Listed here are 10 films that contain tantalum with their work function and density of states near the Fermi level. All values were calculated with HISS in the unnamed code. Geometries come from an earlier relaxation with r2SCAN.

```
crystal        crystal structure    film  work function (eV)  DOS within 0.2 eV of the Fermi level (states/eV per atom)
Ta8Co(110)                I4/mmm   6.8 Å                 5.1                                                      0.828
TiTa4Mo5(110)             P4/mmm   9.0 Å                 4.9                                                      0.610
TaMoO4(100)                 Cmmm  10.4 Å                 4.3                                                      0.271
Ti2TaBi(110)              P4/mmm  12.3 Å                 4.3                                                      0.424
Mg2TaPt3(101)             P4/mmm  11.1 Å                 4.2                                                      0.344
Ta6Al7(10-11)               R-3m  13.1 Å                 4.0                                                      0.467
Zr2TaGe2(101)             P4/mbm   9.9 Å                 3.9                                                      0.413
Ta8Au(001)                I4/mmm   3.4 Å                 3.8                                                      0.794
Ta3WMo2(101)              P4/mmm   9.1 Å                 3.8                                                      0.609
Ta8Pd(100)                I4/mmm   9.6 Å                 3.7                                                      0.620
```

At 5.1 eV, the work function of Ta8Co(110) is the largest in the table, while Ta8Pd(100) has the smallest, 3.7 eV. Sorting the entries by work function gives no recognizable pattern in the density of states near the Fermi level.